### Transverse speed of sound and maximum zone-centre phonon frequency without LO shift across crystals of space group I-4m2

What follows is a table of 11 crystals of space group I-4m2, each given with its transverse speed of sound and maximum zone-centre phonon frequency without LO shift. None of these figures was measured: they come from calculations with PET-OMAD-S, carried out in UPET 0.3.1.

```
crystal     transverse speed of sound (km/s)  max. phonon at Γ, no LO shift (cm⁻¹)
Ge4SnPb                                  1.9                                234.29
Ga2InSb3                                 2.0                                206.17
Mg5Se4S                                  2.1                                349.18
In3As2N                                  2.2                                382.65
AlIn2As2P                                2.5                                348.46
Ga2In3P5                                 2.8                                348.86
SrZnPdSi2                                3.0                                362.56
Zn4BeS5                                  3.1                                562.25
ZrGeO4                                   3.3                                710.90
Al2GaIn2N5                               3.7                                727.50
Ga2BP3                                   3.9                                644.31
```

There is a general tendency for the transverse speed of sound to be higher where the maximum zone-centre phonon frequency without LO shift is higher. The trend fails for Mg5Se4S against AlIn2As2P: Mg5Se4S leads in maximum zone-centre phonon frequency without LO shift (349.18 cm⁻¹ against 348.46 cm⁻¹), but its transverse speed of sound is lower (2.1 km/s against 2.5 km/s). The spread in transverse speed of sound is bounded by Ge4SnPb, at 1.9 km/s, and Ga2BP3, at 3.9 km/s.